Cobalt-doped crystals that contain germanium: substitution energy and distance to the site's neighbours

This table gives calculated values of the substitution energy and distance to the site's neighbours for 12 cobalt-doped crystals that contain germanium. The calculations were carried out with PET-OMat-S in UPET.

| crystal | crystal structure | defect | substitution energy (eV) | mean distance to neighbours (Å) |
|---|---|---|---|---|
| FeGe | P2_13 | Co-doped, cell of 32 atoms | −0.18 | 2.67 |
| PdIrGe | P4/nmm | Co-doped, cell of 24 atoms | −0.07 | 2.69 |
| FeGe2 | I4/mcm | Co-doped, cell of 24 atoms | −0.04 | 2.54 |
| Ni3PtSi2Ge2 | Amm2 | Co-doped, cell of 32 atoms | 0.02 | 2.60 |
| Ru4Si3Ge | R3 | Co-doped, cell of 32 atoms | 0.24 | 2.69 |
| Pt4Si3Ge | Pm | Co-doped, cell of 32 atoms | 0.28 | 2.62 |
| TiPtGe | half-Heusler | Co-doped, cell of 24 atoms | 0.72 | 2.48 |
| Si4Ge2C | Cm | Co-doped, cell of 28 atoms | 1.01 | 1.89 |
| MgGeAs2 | I-42d | Co-doped, cell of 40 atoms | 1.42 | 2.29 |
| Si6Ge5Sn | P3m1 | Co-doped, cell of 36 atoms | 1.71 | 2.30 |
| Si3Ge | P-4m2 | Co-doped, cell of 32 atoms | 1.80 | 2.23 |
| Si11Ge | P3m1 | Co-doped, cell of 36 atoms | 1.89 | 2.25 |

Of all the entries, Co-doped FeGe shows the lowest substitution energy and Co-doped Si11Ge the highest, with values of −0.18 eV and 1.89 eV respectively. As a rule, though not without exceptions, the crystals whose distance to the site's neighbours is larger are those whose substitution energy is lower. A case that does not fit is that of Co-doped Ru4Si3Ge and Co-doped FeGe2. The distance to the site's neighbours is 2.69 Å for Co-doped Ru4Si3Ge and 2.54 Å for Co-doped FeGe2, and the substitution energy is 0.24 eV and −0.04 eV, so the crystal with the larger distance to the site's neighbours here has the higher substitution energy.